# Table of band gaps for crystals of space group P4mm

The table below lists the band gaps of 11 crystals of space group P4mm, calculated with G0W0@PBEsol in VASP 6.6.1. These calculations start from structures relaxed with PBE. Note on the columns: the mean atomic mass is obtained from the formula, not from the calculations.

| crystal | band gap (eV) | mean atomic mass (u) |
|---|---|---|
| YSc2InN4 | 1.26 | 44 |
| Ca2Li2SbAs | 1.59 | 48 |
| Na2Ca2SbAs | 1.63 | 54 |
| TiGeO3 | 2.81 | 34 |
| ZrTiSn2O6 | 2.93 | 47 |
| BaTiO3 | 3.42 | 47 |
| SrTiO3 | 3.46 | 37 |
| Li2TaNbO6 | 3.51 | 38 |
| ZrTiPb2O6 | 3.67 | 65 |
| Ba2TiSnO6 | 3.84 | 54 |
| CaTiO3 | 4.33 | 27 |

Plotting the band gap against the mean atomic mass for these entries gives no recognizable trend. At one end of the band gap range stands CaTiO3 with 4.33 eV. At the other end stands YSc2InN4 with 1.26 eV. In the series CaTiO3 4.33 eV, SrTiO3 3.46 eV, BaTiO3 3.42 eV, one element moves down a group of the periodic table, and the band gap falls at each step.